The formation energy, density and volume per atom of crystals of two elements

The 11 crystals of two elements in the table below are compared by their formation energy, density and volume per atom, which were computed with UPET at the PET-OMAD-S level.

```
crystal	structure	formation energy (eV/atom)	density (g/cm³)	volume per atom (Å³)
Ge5Pb3	Cm	0.2539	7.34	27.83
ZnTe	P6_422	-0.2792	6.36	25.18
Ge7Pb	P3m1	0.1111	5.97	24.89
CdP2	I4_122	-0.1090	4.43	21.77
Ge7C	P-43m	0.2638	5.50	19.63
AlGe	Cmmm	0.1486	4.73	17.48
Ta5W	Cmmm	-0.0229	17.42	17.29
AlAg	CsCl type	0.0044	6.95	16.11
SnC	P3m1	0.7542	6.81	15.94
V2Mo	I4/mmm	-0.1023	8.01	13.67
LiB	P6_3/mmc	-0.1327	1.38	10.65
```

The two ends of the range of volume per atom are Ge5Pb3, with the largest volume per atom of 27.83 Å³, and LiB, with the smallest volume per atom of 10.65 Å³. There is no clear link between the formation energy and the volume per atom in the data collected here. A mean volume per atom of 22.46 Å³ is found for the 4 crystals that contain germanium, against 17.23 Å³ for all the others.